Using MACE with MACE-MPA-0+D3(BJ), volume per atom and formation energy were computed for 9 crystals of two elements, and these values make up the table below. Keep in mind that the mean atomic mass follows from the formula alone.

| crystal | volume per atom (Å³) | formation energy (eV/atom) | mean atomic mass (u) |
|---|---|---|---|
| ZrTe5 (Cmcm) | 32.8 | -0.483 | 122 |
| HfSe2 (Pca2_1) | 22.0 | -1.189 | 112 |
| Hf3N4 (I-43d) | 14.7 | -1.556 | 84 |
| Ta2O5 (Pmmn) | 14.1 | -3.020 | 63 |
| ZrO2 (Pca2_1) | 11.6 | -3.575 | 41 |
| Ge3N4 (I-43d) | 11.6 | -0.146 | 39 |
| Ge3N4 (Fd-3m) | 10.1 | -0.131 | 39 |
| CO2 (Ima2) | 9.5 | -1.019 | 15 |
| H2O (C222_1) | 8.5 | -1.223 | 6 |

Of all entries, Ge3N4 (Fd-3m) shows the highest formation energy (-0.131 eV/atom), while ZrO2 shows the lowest (-3.575 eV/atom). If the crystals are sorted by formation energy, the mean atomic mass column does not follow in any clear way. Splitting the table helps. For the 4 crystals that contain oxygen, the mean formation energy is -2.209 eV/atom, and for the remaining ones it is -0.701 eV/atom.